## Young's modulus, Debye temperature and bulk modulus for a set of crystals that contain silicon

For 12 crystals that contain silicon, the Young's modulus, Debye temperature and bulk modulus were calculated with PBEsol using VASP 6.6.1. The results are collected in the following table.

```json
[
  {"crystal": "ZnSiBiSb", "structure": "I2_12_12_1", "Young's modulus (GPa)": 65, "elastic Debye temperature (K)": 219.5, "bulk modulus (GPa)": 50.8},
  {"crystal": "SiSe2", "structure": "P4_12_12", "Young's modulus (GPa)": 40, "elastic Debye temperature (K)": 225.3, "bulk modulus (GPa)": 22.1},
  {"crystal": "Sr3SiO", "structure": "Imma", "Young's modulus (GPa)": 60, "elastic Debye temperature (K)": 271.4, "bulk modulus (GPa)": 51.2},
  {"crystal": "Be2SiSnSb2As2", "structure": "P1", "Young's modulus (GPa)": 101, "elastic Debye temperature (K)": 331.0, "bulk modulus (GPa)": 64.3},
  {"crystal": "SnSiO4", "structure": "P2_1", "Young's modulus (GPa)": 57, "elastic Debye temperature (K)": 334.7, "bulk modulus (GPa)": 25.3},
  {"crystal": "NbWSi2", "structure": "Immm", "Young's modulus (GPa)": 209, "elastic Debye temperature (K)": 394.7, "bulk modulus (GPa)": 204.1},
  {"crystal": "CaScSiH", "structure": "P-6m2", "Young's modulus (GPa)": 69, "elastic Debye temperature (K)": 404.3, "bulk modulus (GPa)": 59.3},
  {"crystal": "NiIrSi2", "structure": "Pmm2", "Young's modulus (GPa)": 262, "elastic Debye temperature (K)": 449.8, "bulk modulus (GPa)": 221.1},
  {"crystal": "Si5Sn", "structure": "I-4m2", "Young's modulus (GPa)": 125, "elastic Debye temperature (K)": 463.6, "bulk modulus (GPa)": 81.4},
  {"crystal": "Si3P4", "structure": "P-43m", "Young's modulus (GPa)": 135, "elastic Debye temperature (K)": 569.2, "bulk modulus (GPa)": 74.3},
  {"crystal": "TiSi2", "structure": "Fddd", "Young's modulus (GPa)": 286, "elastic Debye temperature (K)": 735.0, "bulk modulus (GPa)": 153.2},
  {"crystal": "GeSiC2", "structure": "P3m1", "Young's modulus (GPa)": 396, "elastic Debye temperature (K)": 881.5, "bulk modulus (GPa)": 203.9}
]
```

The highest bulk modulus in the table belongs to NiIrSi2, at 221.1 GPa. The lowest belongs to SiSe2, at 22.1 GPa. On the whole, the Young's modulus is higher where the bulk modulus is higher, though the tendency is not strict. The tendency does not hold for NbWSi2 and TiSi2. Although the bulk modulus of NbWSi2 is higher (204.1 GPa, compared with 153.2 GPa), its Young's modulus of 209 GPa is lower than the 286 GPa of TiSi2. NbWSi2 and GeSiC2 have nearly the same bulk modulus (204.1 GPa and 203.9 GPa) but clearly different values of the Young's modulus (209 GPa and 396 GPa).